Results for crystals of three elements: transverse speed of sound, density, Young's modulus and bulk modulus

Listed below are the transverse speed of sound, density, Young's modulus and bulk modulus of 7 crystals of three elements. The numbers come from calculations with PET-OMat-S as the method and UPET 0.3.1 as the code.

| crystal | transverse speed of sound (km/s) | density (g/cm³) | Young's modulus (GPa) | bulk modulus (GPa) |
|---|---|---|---|---|
| ScTlSe2 (R-3m) | 1.94 | 6.36 | 60.8 | 42.74 |
| In2BSb3 (Imm2) | 2.14 | 5.70 | 66.5 | 48.55 |
| AlFe2Sn (R-3m) | 3.10 | 7.89 | 194.1 | 148.03 |
| TiFe2Mo (P4/mmm) | 3.25 | 8.24 | 227.1 | 196.37 |
| VMoGe4 (Cmme) | 3.72 | 7.99 | 264.5 | 144.88 |
| HfTi3C4 (C2/m) | 4.68 | 7.09 | 384.0 | 241.35 |
| Ta2Nb3N5 (C2) | 4.55 | 10.68 | 541.6 | 329.91 |

The highest density in this set belongs to Ta2Nb3N5 (10.68 g/cm³) and the lowest to In2BSb3 (5.70 g/cm³). In most pairs of crystals, the one with the higher density also has the higher bulk modulus. VMoGe4 and HfTi3C4 go against this tendency: VMoGe4 has the higher density (7.99 g/cm³ against 7.09 g/cm³), yet its bulk modulus is lower, 144.88 GPa against 241.35 GPa.